**Table of distance to the site's neighbours and change in volume per atom for yttrium-doped crystals**

For 16 yttrium-doped crystals the distance to the site's neighbours and change in volume per atom were computed with PET-OMat-S, using UPET 0.3.1, and the results are listed below.

| crystal | crystal structure | defect | mean distance to neighbours (Å) | change in volume (%) |
|---|---|---|---|---|
| TiPtGe | half-Heusler | Y-doped, cell of 24 atoms | 2.7397 | 2.97 |
| Zr3HfO8 | P-42m | Y-doped, cell of 24 atoms | 2.2731 | 1.86 |
| ZrSe2 | Pca2_1 | Y-doped, cell of 24 atoms | 2.8948 | 1.59 |
| Zr2HfTiO8 | C222 | Y-doped, cell of 36 atoms | 2.2194 | 1.54 |
| BaSrZrTiO6 | I-4 | Y-doped, cell of 40 atoms | 2.2220 | 1.53 |
| CaF2 | fluorite | Y-doped, cell of 24 atoms | 2.3317 | 1.42 |
| ScN | rock salt | Y-doped, cell of 54 atoms | 2.3318 | 1.06 |
| ScS | rock salt | Y-doped, cell of 54 atoms | 2.6997 | 0.76 |
| CaO | I4/mmm | Y-doped, +3% biaxial strain in the (001) plane, cell of 32 atoms | 2.3558 | -0.04 |
| Gd2O3 | Ia-3 | Y-doped, cell of 40 atoms | 2.3067 | -0.34 |
| SrTiO3 | P4mm | Y-doped, cell of 30 atoms | 2.6976 | -0.50 |
| La2Au5Pd5 | P-3m1 | Y-doped, cell of 36 atoms | 3.4686 | -0.81 |
| La2Ti2O7 | Cmc2_1 | Y-doped, cell of 44 atoms | 2.7120 | -1.27 |
| KBa4Sb3O | Fmmm | Y-doped, cell of 36 atoms | 2.0517 | -1.91 |
| La2TaNbO8 | P2 | Y-doped, cell of 24 atoms | 2.4381 | -2.57 |
| AcBa3 | P6_3/mmc | Y-doped, cell of 24 atoms | 4.1566 | -3.20 |

Y-doped TiPtGe has the largest change in volume per atom, at 2.97 %, while Y-doped AcBa3 has the smallest, at -3.20 %. For these crystals, knowing the change in volume per atom does not help much in guessing the distance to the site's neighbours. The mean change in volume per atom is -1.55 % for the 3 crystals that contain lanthanum and 0.52 % for all the others.